All values below come from PBEsol calculations in GPAW 26.7.0 and give the substitution energy and maximum gap near the Fermi level of 10 fluorine-doped crystals that contain oxygen.

| crystal | crystal structure | defect | substitution energy (eV) | max. gap near the Fermi level (eV) |
|---|---|---|---|---|
| Si3SnO8 | Cmmm | F-doped, cell of 48 atoms | 2.034 | 3.02 |
| ScAlCu2O4 | P-3m1 | F-doped, cell of 32 atoms | 1.550 | 1.64 |
| Ba2ZrHfO6 | P4/mmm | F-doped, cell of 30 atoms | 0.975 | 3.34 |
| Mg3ZnO4 | Pmm2 | F-doped, cell of 32 atoms | 0.701 | 1.75 |
| HfSnO4 | Cmmm | F-doped, cell of 24 atoms | 0.571 | 2.04 |
| NiO | R-3m | F-doped, cell of 28 atoms | 0.454 | 0.63 |
| MgZn3O4 | P3m1 | F-doped, cell of 32 atoms | 0.321 | 1.03 |
| MgZn5O6 | P3m1 | F-doped, cell of 36 atoms | 0.264 | 0.59 |
| InCu7O4 | P2/m | F-doped, cell of 24 atoms | −0.256 | 0.29 |
| IClO | R-3 | F-doped, cell of 36 atoms | −0.770 | 0.82 |

Across the table, substitution energies and maximum gaps near the Fermi level mostly rise together. Compare F-doped ScAlCu2O4 with F-doped HfSnO4: the substitution energy of F-doped ScAlCu2O4 is higher at 1.550 eV (against 0.571 eV), but its maximum gap near the Fermi level of 1.64 eV is smaller than the 2.04 eV of F-doped HfSnO4. F-doped MgZn5O6 and F-doped IClO likewise go against the tendency. The substitution energy of F-doped MgZn5O6 is higher (0.264 eV against −0.770 eV), while its maximum gap near the Fermi level is smaller (0.59 eV against 0.82 eV for F-doped IClO).